# Change in volume per atom and distance to the site's neighbours for a set of point defects in crystals that contain oxygen

The table covers 7 point defects in crystals that contain oxygen. Their change in volume per atom and distance to the site's neighbours were not measured but calculated, using AM05 as implemented in SIESTA.

| crystal | crystal structure | defect | change in volume (%) | mean distance to neighbours (Å) |
|---|---|---|---|---|
| Cu2O | Pn-3m | H-doped, cell of 24 atoms | -4.41 | 1.5939 |
| RuO2 | rutile | 25% Co | -4.12 | 1.9035 |
| MgZn5O6 | Cm | 8.33% N | 0.01 | 1.9379 |
| BaBiO3 | C2/m | 8.33% N | -0.77 | 2.1914 |
| NaTi2O3 | P-3m1 | 8.33% F | 2.24 | 2.2880 |
| CdO | rock salt | 25% Cr | -3.96 | 2.3094 |
| Ba2LiOsO6 | Fm-3m | 16.7% S | 13.75 | 2.3270 |

Ba2LiOsO6 with 16.7% S came out with the largest change in volume per atom (13.75 %), while H-doped Cu2O had the smallest (-4.41 %). In most pairs of crystals, the one with the larger distance to the site's neighbours also had the larger change in volume per atom. CdO with 25% Cr and MgZn5O6 with 8.33% N did not fit this. The distance to the site's neighbours of CdO with 25% Cr was larger (2.3094 Å against 1.9379 Å), but its change in volume per atom, -3.96 %, was smaller than the 0.01 % of MgZn5O6 with 8.33% N. With almost equal distances to the site's neighbours, 2.3094 Å for CdO with 25% Cr and 2.3270 Å for Ba2LiOsO6 with 16.7% S, the two crystals still differed clearly in change in volume per atom: -3.96 % against 13.75 %.